# Calculated values of longitudinal speed of sound and lattice parameter a for crystals of space group I-42d

Calculations with WC, performed in SIESTA, yield the longitudinal speed of sound and lattice parameter a of the 14 crystals of space group I-42d listed below. Unlike the other columns, the mean atomic mass is obtained from the formula and not from calculation.

| crystal | longitudinal speed of sound (km/s) | a (Å) | mean atomic mass (u) |
|---|---|---|---|
| ZnSiAs2 | 5.51 | 5.61 | 60.8 |
| GaCuSe2 | 4.28 | 5.62 | 72.8 |
| ZnGeAs2 | 4.91 | 5.69 | 72.0 |
| InAgS2 | 4.14 | 5.83 | 71.7 |
| AlInAs2 | 4.79 | 5.90 | 72.9 |
| MgSiAs2 | 5.24 | 5.97 | 50.6 |
| MgGeAs2 | 4.61 | 6.01 | 61.7 |
| GaCuTe2 | 3.92 | 6.04 | 97.1 |
| GaAgTe2 | 3.50 | 6.30 | 108.2 |
| AlAgTe2 | 3.70 | 6.30 | 97.5 |
| ZnSnSb2 | 3.75 | 6.32 | 106.9 |
| InAlSb2 | 4.07 | 6.36 | 96.3 |
| AgInTe2 | 3.23 | 6.47 | 119.5 |
| CdSnSb2 | 3.42 | 6.55 | 118.7 |

A higher longitudinal speed of sound goes, as a rule, with a lower mean atomic mass. A counterexample is provided by AlInAs2 and InAgS2. The longitudinal speed of sound is 4.79 km/s for AlInAs2 and 4.14 km/s for InAgS2, so that of AlInAs2 is higher. The mean atomic mass is 72.9 u for AlInAs2 and 71.7 u for InAgS2, so that of AlInAs2 is higher.

Likewise, ZnGeAs2 has a higher longitudinal speed of sound than MgGeAs2, at 4.91 km/s compared with 4.61 km/s, but the mean atomic mass of ZnGeAs2 (72.0 u) is higher than that of MgGeAs2 (61.7 u). The highest longitudinal speed of sound in the table belongs to ZnSiAs2, with 5.51 km/s, and the lowest to AgInTe2, with 3.23 km/s.